**Ionisation energy and band gap of films that contain bismuth**

This table holds the ionisation energy and band gap that I calculated for 7 films that contain bismuth. The calculations were done with PBE+D3(BJ) in VASP 6.6.1. The geometries had been relaxed with PBE before I ran these calculations.

| crystal | crystal structure | film | ionisation energy (eV) | band gap (eV) |
|---|---|---|---|---|
| Bi2TeO2(101) | I4/mmm | 11.5 Å | 4.0 | 0.6 |
| NaBiSeS(100) | Pmn2_1 | 8.4 Å | 4.5 | 0.6 |
| Ga2InBiAs2(11-20) | P3m1 | 8.6 Å | 4.5 | 0.5 |
| ZnHgBiBr(11-20) | P3m1 | 7.0 Å | 4.7 | 0.7 |
| AlBiO3(11-20) | R3c | 8.1 Å | 5.3 | 2.8 |
| BiSeI(010) | Pnma | 6.3 Å | 5.5 | 1.5 |
| LiBiI4(110) | Imma | 12.5 Å | 6.2 | 1.9 |

In most cases I see a higher ionisation energy go along with a larger band gap. This does not hold for Bi2TeO2(101) and Ga2InBiAs2(11-20). Although Bi2TeO2(101) has the larger band gap (0.6 eV against 0.5 eV), its ionisation energy of 4.0 eV is lower than that of Ga2InBiAs2(11-20), 4.5 eV. Of all the crystals, AlBiO3(11-20) has the largest band gap, at 2.8 eV, and Ga2InBiAs2(11-20) has the smallest, at 0.5 eV.